# Crystals that contain selenium: mean nearest-neighbour distance, formation energy and density

Here we list 12 crystals that contain selenium together with their mean nearest-neighbour distance, formation energy and density. The values are results of AM05 calculations that we run in VASP. Unlike the other values, the mean atomic mass follows directly from the formula.

| crystal | mean nearest-neighbour distance (Å) | mean atomic mass (u) | formation energy (eV/atom) | density (g/cm³) |
|---|---|---|---|---|
| Pb4Se3S (Pm-3m) | 3.03 | 137 | −0.53 | 8.2 |
| InPbSe2 (P4/mmm) | 2.99 | 120 | −0.45 | 7.4 |
| Pb7Se3S4 (R3m) | 2.98 | 130 | −0.52 | 8.0 |
| Sn4Se3S (Pm-3m) | 2.96 | 93 | −0.42 | 6.0 |
| InTlSeS (R3m) | 2.82 | 108 | −0.47 | 7.1 |
| Cd4Se3S (Pm-3m) | 2.80 | 90 | −0.44 | 6.8 |
| Cd3Te2Se (P3m1) | 2.73 | 112 | −0.46 | 5.7 |
| ZrHf3Se8 (P-42m) | 2.64 | 105 | −1.03 | 7.6 |
| GaInSe2 (Pmn2_1) | 2.52 | 86 | −0.45 | 5.8 |
| Ga2CdSe4 (I-4) | 2.46 | 81 | −0.61 | 5.2 |
| Zn5Se2S3 (I-4m2) | 2.37 | 58 | −0.71 | 4.7 |
| VCu3SeS3 (R3m) | 2.24 | 52 | −0.55 | 4.4 |

Of all crystals in the table, Pb4Se3S has the highest density (8.2 g/cm³) and VCu3SeS3 the lowest (4.4 g/cm³). Crystals with a higher density mostly have a higher mean atomic mass as well.

One departure is seen for Cd4Se3S, whose density of 6.8 g/cm³ is higher than the 5.7 g/cm³ of Cd3Te2Se, while its mean atomic mass of 90 u is lower than the 112 u of Cd3Te2Se. Although Cd3Te2Se has the heavier atoms, it has the lower density. Its volume per atom of 32.563 Å³, against 21.898 Å³ for Cd4Se3S, more than makes up for the extra mass. For the 3 crystals that contain lead, the mean density is 7.9 g/cm³. For all others it is 5.9 g/cm³.